The following table covers 9 films with (110) faces. Their ionisation energy, electron affinity and minimum direct gap are not measured values but results of vdW-DF-cx calculations that I carried out with SIESTA. I took the structures from an earlier relaxation with PBEsol.

```
crystal	crystal structure	film	ionisation energy (eV)	electron affinity (eV)	minimum direct gap (eV)
Y2Sc3N5(110)	I4/mmm	4.7 Å	2.8	2.421	0.398
BaLi4P2(110)	I4_1/amd	8.2 Å	2.9	2.624	0.232
SnPb4Se5(110)	I4/mmm	12.1 Å	4.2	3.462	0.802
BPC2(110)	P222_1	8.6 Å	5.1	4.757	0.398
ZrHfO4(110)	I4_1/a	5.4 Å	5.2	2.336	2.837
HfSiO4(110)	F-43m	11.6 Å	5.3	4.385	0.895
Ge2N2O(110)	Cmc2_1	9.8 Å	6.5	4.571	2.110
Cs2SnCl6(110)	Fm-3m	3.7 Å	6.9	3.770	3.108
SiGeO4(110)	C222_1	15.0 Å	8.2	3.937	4.310
```

The table shows a general trend of higher ionisation energies in crystals with larger minimum direct gaps. Y2Sc3N5(110) does not fit this tendency: its minimum direct gap is larger than that of BaLi4P2(110) (0.398 eV against 0.232 eV), yet its ionisation energy is lower (2.8 eV against 2.9 eV).